# Maximum atomic spin moment, formation energy and volume per atom: crystals that contain mercury

Here are 12 crystals that contain mercury. The maximum atomic spin moment, formation energy and volume per atom in each row come from PBE+U calculations run in VASP.

\begin{tabular}{lrrr}
\hline
crystal & max. spin moment of an atom (μB) & formation energy (eV/atom) & volume per atom (Å³) \\
\hline
Eu2MgHg2 (P4/mbm) & 6.8 & -0.398 & 31.1 \\
CaEuHg (Pnma) & 6.8 & -0.399 & 34.4 \\
EuAgHg (Pnma) & 6.8 & -0.404 & 27.1 \\
VAg5HgO6 (P-31c) & 0.0 & -0.843 & 14.3 \\
MnHg2O3 (Pmmn) & 4.5 & -1.019 & 15.6 \\
CrHgO2 (Pnma) & 3.0 & -1.355 & 14.4 \\
Cr2HgO5 (Cmcm) & 2.1 & -1.499 & 14.6 \\
EuHg2O2F2 (P4/mbm) & 6.7 & -2.033 & 17.9 \\
NaNiHgF6 (P-31c) & 2.3 & -2.104 & 13.9 \\
MnNiHg2F10 (P2\_1/c) & 3.0 & -2.111 & 14.4 \\
RbCrHgF6 (Imma) & 2.9 & -2.649 & 16.9 \\
Cs4Mn3HgF12 (R-3m) & 4.7 & -2.818 & 19.4 \\
\hline
\end{tabular}

- The volume per atom ranges from 13.9 Å³ for NaNiHgF6 up to 34.4 Å³ for CaEuHg.
- Crystals with a larger volume per atom mostly have a larger maximum atomic spin moment too.
- Cr2HgO5 and CrHgO2 go against this. Cr2HgO5 has the larger volume per atom, 14.6 Å³ to 14.4 Å³, while its maximum atomic spin moment of 2.1 μB is smaller than the 3.0 μB of CrHgO2.
- The 4 crystals that contain europium have a mean volume per atom of 27.6 Å³. The others average 15.4 Å³.
- VAg5HgO6 (volume per atom 14.3 Å³) and CrHgO2 (volume per atom 14.4 Å³) are nearly level in volume per atom. In maximum atomic spin moment they differ clearly, 0.0 μB against 3.0 μB.

Some of these crystals exist only on paper, and calculations like these do not tell whether all of them can be made.